### The band gap and mean nearest-neighbour distance of single layers from calculation

Below are the band gap and mean nearest-neighbour distance of 19 single layers, obtained from r2SCAN+D4 calculations in VASP 6.6.1.

```
crystal   band gap (eV)  mean nearest-neighbour distance (Å)
Ag2O                0.0                                 2.29
C                   0.0                                 1.42
Si                  0.0                                 2.24
GaSb                0.0                                 2.53
Bi3Se4              0.0                                 2.90
AlSb                0.0                                 2.78
GaTlSeS             0.7                                 2.52
Sb2Te3              0.9                                 3.03
BiSbS3              1.1                                 2.73
Bi2Te3              1.3                                 3.10
Na2O                1.3                                 2.28
Bi2S3               1.4                                 2.77
GaInTe2             1.7                                 2.68
SiS2                1.8                                 2.30
BiTeI               1.9                                 3.12
As                  1.9                                 2.48
GaInSe2             2.0                                 2.56
GaInS2              2.4                                 2.43
Sb2AsPO8            4.2                                 1.68
```

Ag2O and SiS2 are almost alike in mean nearest-neighbour distance, at 2.29 Å and 2.30 Å, while their values of band gap, 0.0 eV and 1.8 eV, are well apart. The mean nearest-neighbour distance and the band gap show no clear relation in this table. Splitting the table into the 3 crystals that contain indium and the rest gives a mean band gap of 2.0 eV for the first group and 1.0 eV for the second.